The maximum atomic spin moments given here for 15 crystals that contain manganese are computed values. They come from HSE06 calculations carried out with the unnamed plane-wave code. The crystal structures were relaxed beforehand with rVV10. The column for mean atomic mass needs no calculation. The formula of each crystal determines it.

```
crystal       structure  mean atomic mass (u)  max. spin moment of an atom (μB)
MnPS4              C2/m                  35.7                             3.841
Ti2MnSe2S4         P3m1                  48.5                             3.445
MnFeH4O4           P2/m                  17.9                             4.316
MnSbS3              R-3                  54.6                             3.408
Mn2AsBr            P3m1                  66.2                             4.154
MnCl3            P3_212                  40.3                             3.743
MnPbCl6            Pmma                  59.4                             4.054
MnAlCl2O2          Pmm2                  30.8                             3.353
Mn2SeS             P4mm                  55.2                             4.043
MnBrN             P-6m2                  49.6                             4.511
MnCrAl2Cl4O4       Fmm2                  30.6                             3.373
MnGa2S4           P-3m1                  46.1                             4.526
MnCl2              R-3m                  41.9                             4.507
MnPS3              C2/m                  36.4                             4.473
Mn2PBr             P3m1                  55.2                             4.037
```

- The maximum atomic spin moment of MnGa2S4 is the largest in this set, at 4.526 μB. At the other end, MnAlCl2O2 has a maximum atomic spin moment of 3.353 μB.
- The data give no sign of a systematic connection between maximum atomic spin moment and mean atomic mass.
- Compare MnSbS3 and MnCrAl2Cl4O4. Their maximum atomic spin moments are 3.408 μB and 3.373 μB, nearly equal. Their mean atomic masses are 54.6 u and 30.6 u, clearly different.